We consider 6 crystals of space group Cm. Their formation energy and maximum atomic spin moment were calculated at the PBEsol level with VASP and are listed in the table. The mean atomic mass is given for reference and follows from the formula, not from the calculations.

\begin{tabular}{lrrr}
\hline
crystal & mean atomic mass (u) & formation energy (eV/atom) & max. spin moment of an atom (μB) \\
\hline
VMnAg5 & 92.2 & 0.292 & 3.89 \\
CdCoTe2 & 106.6 & 0.031 & 1.53 \\
MnFe2CoB2 & 41.2 & -0.382 & 1.76 \\
MnZnS2 & 46.1 & -0.660 & 3.99 \\
Hf2CoNi2PtSi4 & 84.1 & -0.819 & 0.20 \\
BaMoAsPO8 & 38.9 & -2.126 & 1.62 \\
\hline
\end{tabular}

The formation energy and the mean atomic mass broadly rise together: a higher formation energy usually goes with a higher mean atomic mass. Compared with Hf2CoNi2PtSi4, MnFe2CoB2 has a higher formation energy (−0.382 eV/atom versus −0.819 eV/atom) but a mean atomic mass that is lower (41.2 u versus 84.1 u), contrary to the general tendency. Of all entries, VMnAg5 shows the highest formation energy and BaMoAsPO8 the lowest, at 0.292 eV/atom and −2.126 eV/atom respectively. Averaged over the 3 crystals that contain manganese, the formation energy is −0.250 eV/atom. For the remaining crystals, the average is −0.971 eV/atom.